Worked example with crystals of space group P-3m1: minimum optical phonon frequency, maximum zone-centre phonon frequency without LO shift and Drude plasma energy

Below you will find 11 crystals of space group P-3m1. Their minimum optical phonon frequency, maximum zone-centre phonon frequency without LO shift and Drude plasma energy were calculated with PBEsol, and GPAW was the program used.

\begin{tabular}{lrrr}
\hline
crystal & min. optical phonon at Γ (cm⁻¹) & max. phonon at Γ, no LO shift (cm⁻¹) & Drude plasma energy (eV) \\
\hline
CrMoC2 & 250.26 & 734.6 & 4.198 \\
Hf2TiC3 & 128.14 & 692.8 & 3.592 \\
Al2Ni & 170.41 & 362.3 & 6.287 \\
Al2Co & 174.24 & 350.8 & 5.723 \\
AlCu2Pt & 74.34 & 329.5 & 6.494 \\
LaAl2Ge2 & 99.38 & 295.4 & 4.385 \\
CuRh & 80.65 & 257.8 & 6.143 \\
NbW2 & 156.37 & 241.3 & 7.781 \\
NbMo2 & 203.53 & 240.1 & 8.148 \\
PtRh & 44.43 & 232.2 & 7.042 \\
W2Mo & 158.64 & 231.8 & 7.956 \\
\hline
\end{tabular}

Looking down the column, NbMo2 has the highest Drude plasma energy in the table (8.148 eV), while Hf2TiC3 has the lowest (3.592 eV). As a general pattern, the maximum zone-centre phonon frequency without LO shift tends to be lower where the Drude plasma energy is higher. Some crystals may not follow it. Looking closely, Al2Ni and LaAl2Ge2 do not fit the pattern. The Drude plasma energy is 6.287 eV for Al2Ni and 4.385 eV for LaAl2Ge2, while the maximum zone-centre phonon frequency without LO shift is 362.3 cm⁻¹ for Al2Ni and 295.4 cm⁻¹ for LaAl2Ge2, so the maximum zone-centre phonon frequency without LO shift of Al2Ni is higher. Likewise, comparing AlCu2Pt and CuRh shows that the tendency does not always hold. The Drude plasma energy is higher for AlCu2Pt (6.494 eV) than for CuRh (6.143 eV), but the maximum zone-centre phonon frequency without LO shift is higher for AlCu2Pt (329.5 cm⁻¹) than for CuRh (257.8 cm⁻¹).